Calculated values of the lattice parameter c, mean nearest-neighbour distance, maximum zone-centre phonon frequency without LO shift and formation energy for 6 crystals of space group P6_3/mmc are collected in the table. The calculations used r2SCAN+D4 in the unnamed code.

| crystal | c (Å) | mean nearest-neighbour distance (Å) | max. phonon at Γ, no LO shift (cm⁻¹) | formation energy (eV/atom) |
|---|---|---|---|---|
| AlAuS2 | 14.27 | 2.3209 | 512 | −0.9181 |
| LiAlS2 | 14.14 | 2.2863 | 682 | −1.2778 |
| InCuSe2 | 14.77 | 2.3636 | 328 | −0.3668 |
| AlCuS2 | 13.64 | 2.1952 | 510 | −0.8936 |
| AlAgS2 | 14.55 | 2.3640 | 501 | −0.9171 |
| CuInS2 | 14.00 | 2.2401 | 449 | −0.5750 |

In most cases, a crystal with a higher formation energy has a lower maximum zone-centre phonon frequency without LO shift. Compare AlCuS2 with AlAgS2. The formation energy of AlCuS2 is higher (−0.8936 eV/atom against −0.9171 eV/atom), while its maximum zone-centre phonon frequency without LO shift is higher (510 cm⁻¹ against 501 cm⁻¹). For the 3 crystals that contain copper, the formation energy averages −0.6118 eV/atom. The other crystals average −1.0377 eV/atom.